Calculations with PBEsol in the unnamed code supplied the lattice parameter c, elastic constant C33 and Debye temperature shown below for 6 crystals of the NiAs type that contain lead.

```json
[
  {"crystal": "RhPb", "c (Å)": 5.74, "C33 (GPa)": 207.0, "elastic Debye temperature (K)": 217.58},
  {"crystal": "IrPb", "c (Å)": 5.60, "C33 (GPa)": 245.3, "elastic Debye temperature (K)": 214.48},
  {"crystal": "PtPb", "c (Å)": 5.47, "C33 (GPa)": 243.4, "elastic Debye temperature (K)": 182.44},
  {"crystal": "SiPb", "c (Å)": 7.42, "C33 (GPa)": 95.2, "elastic Debye temperature (K)": 176.09},
  {"crystal": "PdPb", "c (Å)": 5.51, "C33 (GPa)": 163.5, "elastic Debye temperature (K)": 175.99},
  {"crystal": "AuPb", "c (Å)": 5.59, "C33 (GPa)": 131.2, "elastic Debye temperature (K)": 131.29}
]
```

No crystal in the table exceeds the Debye temperature of RhPb, which is 217.58 K, and none falls below that of AuPb, which is 131.29 K. Crystals with a higher Debye temperature tend to have a higher elastic constant C33 as well, although the relation is not strict.

Compared with IrPb, RhPb has the higher Debye temperature (217.58 K against 214.48 K) and yet the lower elastic constant C33 (207.0 GPa against 245.3 GPa). SiPb and PdPb have almost the same Debye temperature (176.09 K and 175.99 K), but their elastic constants C33 differ clearly: 95.2 GPa against 163.5 GPa.